A table of substitution energy and density of states near the Fermi level for germanium-doped crystals

For 13 germanium-doped crystals, the substitution energy and density of states near the Fermi level were computed with PBEsol. The program used was the unnamed code. The table summarises the results.

| crystal | crystal structure | defect | substitution energy (eV) | DOS within 0.4 eV of the Fermi level (states/eV per atom) |
|---|---|---|---|---|
| NbPt2Si3 | Pmc2_1 | Ge-doped, cell of 24 atoms | 0.460 | 0.31 |
| TiNiSi | Pnma | Ge-doped, cell of 24 atoms | 0.497 | 0.53 |
| Al4SbP3 | R3m | Ge-doped, cell of 32 atoms | 1.616 | 0.12 |
| Al4PN3 | P3m1 | Ge-doped, cell of 32 atoms | 1.266 | 0.12 |
| PdPtSi2 | P2_1/m | Ge-doped, −3% biaxial strain in the (010) plane, cell of 32 atoms | 0.406 | 0.23 |
| Nb5Si3 | P6_3/mcm | Ge-doped, cell of 32 atoms | 0.368 | 0.66 |
| AlCu | C2/m | Ge-doped, cell of 30 atoms | 0.715 | 0.23 |
| TiAl2 | I4_1/amd | Ge-doped, cell of 24 atoms | -0.014 | 0.48 |
| Al3Ni | Cmmm | Ge-doped, cell of 32 atoms | 0.269 | 0.42 |
| Ti2CuSb3 | P-4m2 | Ge-doped, cell of 24 atoms | 0.521 | 0.71 |
| AlAu4 | R-3m | Ge-doped, cell of 35 atoms | 0.981 | 0.30 |
| TiAl | P4/mmm | Ge-doped, cell of 32 atoms | -0.484 | 0.86 |
| Al6Co3NiRu2 | Pmmm | Ge-doped, cell of 24 atoms | 0.597 | 0.44 |

The substitution energy ranges from -0.484 eV for Ge-doped TiAl to 1.616 eV for Ge-doped Al4SbP3. In most cases, a crystal whose substitution energy is higher has a density of states near the Fermi level that is lower. The trend does not hold for Ge-doped Ti2CuSb3 and Ge-doped Al3Ni. Although the substitution energy of Ge-doped Ti2CuSb3 is higher (0.521 eV compared with 0.269 eV), its density of states near the Fermi level of 0.71 states/eV per atom is higher than the 0.42 states/eV per atom of Ge-doped Al3Ni. It is useful to divide the table into two groups. For the 4 crystals that contain titanium, the mean substitution energy is 0.130 eV. For the other crystals it is 0.742 eV. The defects considered here are neutral, and their energies refer to atoms exchanged with the pure elements.